Values of Young's modulus, Poisson's ratio, lattice parameter b and mean nearest-neighbour distance in crystals of space group P-1

The Young's modulus, Poisson's ratio, lattice parameter b and mean nearest-neighbour distance of 9 crystals of space group P-1 are given in the table. All of them were obtained from calculations with SevenNet-0+D3(BJ) in SevenNet.

```
crystal      Young's modulus (GPa)  Poisson's ratio   b (Å)  mean nearest-neighbour distance (Å)
CuSiH12N2O6                   65.5            0.272  5.1479                                1.088
SbI3Cl2F6                      8.7            0.331  6.2843                                2.096
Sn3Se4S2                      37.1            0.309  6.5513                                2.650
TaBi3O7                      112.2            0.314  6.8522                                2.106
SbI3F8                         8.3            0.336  6.2639                                2.009
Bi3AsO7                      104.4            0.314  6.9467                                2.011
CuPbH12N2O6                   35.7            0.337  5.6694                                1.111
PH2C8SF3                      18.3            0.323  5.9380                                1.348
HfTiCl8                       17.9            0.269  7.1410                                2.325
```

The mean nearest-neighbour distance is largest for Sn3Se4S2 (2.650 Å) and smallest for CuSiH12N2O6 (1.088 Å). There is a tendency for a larger mean nearest-neighbour distance to go with a larger lattice parameter b. It is a tendency, not a strict rule. Compare Sn3Se4S2 with Bi3AsO7: the mean nearest-neighbour distance is 2.650 Å for Sn3Se4S2 and 2.011 Å for Bi3AsO7, so Sn3Se4S2 has the larger mean nearest-neighbour distance. Even so, its lattice parameter b of 6.5513 Å is smaller than the 6.9467 Å of Bi3AsO7.

Calculations of this sort don't establish that each crystal can be made, and some of them exist only on paper.